# Grüneisen parameter and shear modulus in a set of crystals of space group Pm-3m

I calculated the Grüneisen parameter and shear modulus of 10 crystals of space group Pm-3m with PET-OMAD-S in UPET 0.3.1 and list the results in the table below.

```
crystal   Grüneisen parameter at 300 K  shear modulus (GPa)
KNa3I4                           1.567                    7
KNa3Br4                          1.838                   11
KNa3Cl4                          1.870                   13
KNa3F4                           1.870                   25
Sc4BiSb3                         1.575                   36
Sc4SbP3                          1.467                   51
Sc3InO                           1.506                   60
Lu3TiH8                          1.902                   67
Zr3TiN4                          1.722                  135
Hf3TaC4                          1.712                  172
```

The Grüneisen parameter does not follow the shear modulus in any clear way here. Averaged over the 3 crystals that contain scandium, the Grüneisen parameter is 1.516. The remaining crystals average 1.783.